The table lists the band gaps of 8 crystals that contain hafnium, calculated with LDA in VASP. All structures were relaxed with PBE+D3(BJ) before these calculations. The formula alone fixes the mean atomic mass, so it is not a calculated result.

```
crystal,mean atomic mass (u),band gap (eV)
HfTiBr2N2 (P2_1/m),69.03,1.018
HfTiBrN2Cl (Pm),61.62,1.005
ZrHf3S8 (P2/m),73.60,0.636
HfSeS (C2/m),96.51,0.425
Hf3SnS8 (P2/m),75.89,0.000
HfTeSe (P3m1),128.35,0.000
HfSnS4 (C2/m),70.91,0.000
HfSn3Se8 (P2/m),97.20,0.000
```

Averaged over the 3 crystals that contain tin, the band gap is 0.000 eV. The remaining crystals average 0.617 eV. The band gap and the mean atomic mass largely move in opposite directions. HfSeS and HfSnS4 go against this tendency: HfSeS has the larger band gap (0.425 eV against 0.000 eV), yet its mean atomic mass is higher (96.51 u against 70.91 u).